This memo reports the density of states near the Fermi level and work function of 10 films with (001) faces. All values were calculated with PBE+rVV10L using VASP 6.6.1. Structural relaxation was carried out in advance with PBE, not with the method used for the values reported here.

```
crystal,crystal structure,film,DOS within 0.2 eV of the Fermi level (states/eV per atom),work function (eV)
LaB12(001),Fm-3m,3.8 Å,0.20,4.9
Al2Cu2Pt(001),–,"13 Å, Cu at the surface",0.30,3.9
TiN(001),rock salt,17.0 Å,0.43,3.1
HfN(001),rock salt,4.5 Å,0.48,3.0
In(001),I4/mmm,6.9 Å,0.58,4.1
TiSi2(001),Fddd,10.7 Å,0.59,3.8
Nb3Mo4(001),C2/m,14.2 Å,0.79,3.7
Fe(001),bcc,9.9 Å,1.16,4.0
AlCo(001),P2_13,9.2 Å,1.21,4.6
Tc(001),fcc,11.6 Å,1.22,4.6
```

From these data, no systematic connection between density of states near the Fermi level and work function can be identified.